**Fermi velocity and density of crystals that contain germanium**

The calculations cover 7 crystals that contain germanium. They were run with PBE in GPAW. The table collects the resulting Fermi velocity and density. Mean atomic mass needs no calculation of the crystal. The formula fixes it.

| crystal | structure | mean Fermi velocity (×10⁵ m/s) | mean atomic mass (u) | density (g/cm³) |
|---|---|---|---|---|
| GePb2C | P-4m2 | 4.1 | 124.76 | 8.0 |
| TiWGe2 | Pmm2 | 5.6 | 94.24 | 9.8 |
| MnNiGeSn | F-43m | 3.5 | 76.24 | 7.5 |
| ZrNbSiGe | R3m | 3.6 | 71.21 | 6.3 |
| Fe2GeP | P-6m2 | 3.7 | 53.82 | 6.9 |
| NaGe | Fd-3m | 6.3 | 47.81 | 3.6 |
| GeC | WC type | 10.0 | 42.32 | 6.2 |

Of all crystals in the table, TiWGe2 has the highest density, at 9.8 g/cm³. The lowest density belongs to NaGe, at 3.6 g/cm³. The mean atomic mass and the density tend to go together. A higher mean atomic mass mostly comes with a higher density. One exception is GePb2C against TiWGe2. GePb2C has the higher mean atomic mass (124.76 u against 94.24 u). Yet its density is lower: 8.0 g/cm³ against 9.8 g/cm³. Density is mean atomic mass divided by volume per atom. GePb2C has the heavier atoms. But its volume per atom is 25.829 Å³, compared with 15.916 Å³ for TiWGe2. That larger volume makes GePb2C the less dense crystal.